### Table of band gap, electron affinity and ionisation energy for sheets that contain tellurium

The table below lists the band gap, electron affinity and ionisation energy of 9 sheets that contain tellurium, calculated with PW91 in SIESTA.

```
crystal       band gap (eV)  electron affinity (eV)  ionisation energy (eV)
Bi2Sb2Te3S3             0.7                    4.86                     5.6
BiSbTeSe2               0.9                    4.91                     5.8
GeSb2Te4                0.8                    4.25                     5.1
PtTe2                   0.7                    3.98                     4.7
GaBi2SbTe6              0.3                    4.85                     5.2
Bi2Sb2Te3Se3            0.8                    4.78                     5.5
CrMoGe2Te6              0.3                    4.80                     5.1
GeTe                    1.0                    3.38                     4.4
GeBi2Te4                1.0                    4.29                     5.3
```

If you compare the electron affinity and the ionisation energy column, you will see that a larger electron affinity mostly goes with a higher ionisation energy. GaBi2SbTe6 and Bi2Sb2Te3Se3 go against this tendency. The electron affinity is 4.85 eV for GaBi2SbTe6 and 4.78 eV for Bi2Sb2Te3Se3, so it is larger for GaBi2SbTe6, but the ionisation energy of GaBi2SbTe6 is lower: 5.2 eV compared with 5.5 eV. With 4.91 eV, the electron affinity of BiSbTeSe2 is the largest in this table. The electron affinity of GeTe, 3.38 eV, is the smallest. If you split the table into the 5 crystals that contain bismuth and the rest, the mean electron affinity is 4.74 eV for the first group and 4.10 eV for the second.